Computed values of minimum direct gaps, crystals that contain bismuth

This table holds the calculated minimum direct gaps of 6 crystals that contain bismuth. The calculations were done in PySCF at the PBEsol+D3(BJ) level. The structures used here come from an earlier relaxation with r2SCAN+D3(BJ). No calculation is involved in the mean atomic mass. It is fixed by the formula.

| crystal | structure | minimum direct gap (eV) | mean atomic mass (u) |
|---|---|---|---|
| Bi2Te3 | R-3m | 0.35 | 160 |
| BiSb3Te2Se4 | Cm | 0.41 | 115 |
| BiSI | Pnma | 1.65 | 123 |
| BiSCl | Pnma | 1.81 | 92 |
| BiSBr | Pnma | 1.92 | 107 |
| Bi2BrClO2 | P4mm | 2.52 | 94 |

The largest minimum direct gap in the table belongs to Bi2BrClO2, with 2.52 eV, and the smallest to Bi2Te3, with 0.35 eV. On the whole, a larger minimum direct gap tends to come with a lower mean atomic mass.

This does not hold for BiSI and BiSb3Te2Se4. The minimum direct gap of BiSI is larger (1.65 eV against 0.41 eV), but its mean atomic mass of 123 u is higher than the 115 u of BiSb3Te2Se4. Stepping down the group in BiSCl 1.81 eV, BiSBr 1.92 eV, BiSI 1.65 eV, the minimum direct gap goes up at some steps and down at others.